For 16 crystals that contain ruthenium, the density and mean nearest-neighbour distance were calculated with PBE, using the unnamed plane-wave code. The values are collected below. Unlike the other columns, the mean atomic mass comes from the formula, not from the calculations.

\begin{tabular}{lrrrr}
\hline
crystal & structure & density (g/cm³) & mean nearest-neighbour distance (Å) & mean atomic mass (u) \\
\hline
Al9Ru2 & P2\_1/c & 4.07 & 2.523 & 40.5 \\
VCoRuSi6 & P3m1 & 4.87 & 2.372 & 42.2 \\
KBa3Ru2O9 & P6\_3/mmc & 5.18 & 2.143 & 53.1 \\
Ca2HfRuO6 & C2/m & 6.09 & 2.080 & 45.6 \\
Zr2CoNi2RuSi4 & C222 & 6.69 & 2.399 & 57.2 \\
NiIr2RuSi8 & P2/m & 7.11 & 2.399 & 64.1 \\
PdRuSi2 & P2\_1/m & 7.68 & 2.436 & 65.9 \\
Al3RhRu2 & Pmmm & 7.90 & 2.594 & 64.3 \\
TiRuW2O8 & Pm & 8.04 & 1.936 & 53.7 \\
LuRuB4 & Pbam & 8.96 & 1.966 & 53.2 \\
Mn2Ru3 & Immm & 10.55 & 2.611 & 82.6 \\
Tl2Ru & I4\_1/amd & 11.13 & 2.693 & 169.9 \\
Ta2RuCN2 & Cm & 11.93 & 2.061 & 83.8 \\
RhRu11 & Pmm2 & 12.20 & 2.649 & 101.2 \\
PtRu5 & P-6m2 & 13.75 & 2.642 & 116.7 \\
Ag2Pt3Ru5 & Cmmm & 14.41 & 2.710 & 130.6 \\
\hline
\end{tabular}

Of the crystals in the table, Ag2Pt3Ru5 has the highest density, 14.41 g/cm³, and Al9Ru2 the lowest, 4.07 g/cm³. The density and the mean atomic mass tend to go together. A higher density usually comes with a higher mean atomic mass. Compare LuRuB4 and NiIr2RuSi8: the density is 8.96 g/cm³ for LuRuB4 and 7.11 g/cm³ for NiIr2RuSi8, while the mean atomic mass is 53.2 u and 64.1 u. So here the higher density goes with the lower mean atomic mass. Why is NiIr2RuSi8 less dense than LuRuB4 when its atoms are heavier? Its volume per atom is 15.0 Å³, compared with 9.9 Å³ for LuRuB4. Since density is mean atomic mass over volume per atom, this difference in volume decides the matter. Averaged over the 4 crystals that contain silicon, the density is 6.59 g/cm³. Over the rest it is 9.52 g/cm³. With PBE, calculated volumes are usually slightly too large. The densities are therefore slightly too low. Some of these crystals exist only on paper. Calculations like these do not show which of them can be made.